This table holds calculated mean nearest-neighbour distance and formation energy for 15 crystals that contain selenium. The calculations were done in MACE at the MACE-MPA-0 level.

| crystal | structure | mean nearest-neighbour distance (Å) | formation energy (eV/atom) |
|---|---|---|---|
| Mg4Se3S | Cc | 2.54 | −1.2969 |
| Pt2TeSe | P4/mmm | 2.74 | −0.1198 |
| IrSbSe | P2_13 | 2.59 | −0.4612 |
| AlInSe2 | Pmmm | 2.66 | −0.5114 |
| VTl3Se3S | R3m | 2.56 | −0.5744 |
| Zn3Pb3SeS5 | P3m1 | 2.53 | −0.5275 |
| Cd6SeS5 | P3m1 | 2.59 | −0.6412 |
| Ba3In2Se3O3 | Imm2 | 2.49 | −1.6539 |
| Ta2Se5 | Pmm2 | 2.49 | −0.3599 |
| InSe | I4/mcm | 2.86 | −0.4559 |
| TlBiSe2 | R-3m | 3.07 | −0.4681 |
| NaLuSeS | I4_1md | 2.72 | −1.7079 |
| Ta3NbSe10 | Cm | 2.48 | −0.4323 |
| BeCd4Se5 | I-4 | 2.47 | −0.6449 |
| Zr2HfTiSe8 | Pmm2 | 2.73 | −0.9550 |

The largest mean nearest-neighbour distance in the table belongs to TlBiSe2, at 3.07 Å. The smallest belongs to BeCd4Se5, at 2.47 Å. We see no clear connection between the mean nearest-neighbour distance and the formation energy of these crystals. Compare Ba3In2Se3O3 and BeCd4Se5. Their mean nearest-neighbour distance is close (2.49 Å against 2.47 Å), their formation energy is not (−1.6539 eV/atom against −0.6449 eV/atom).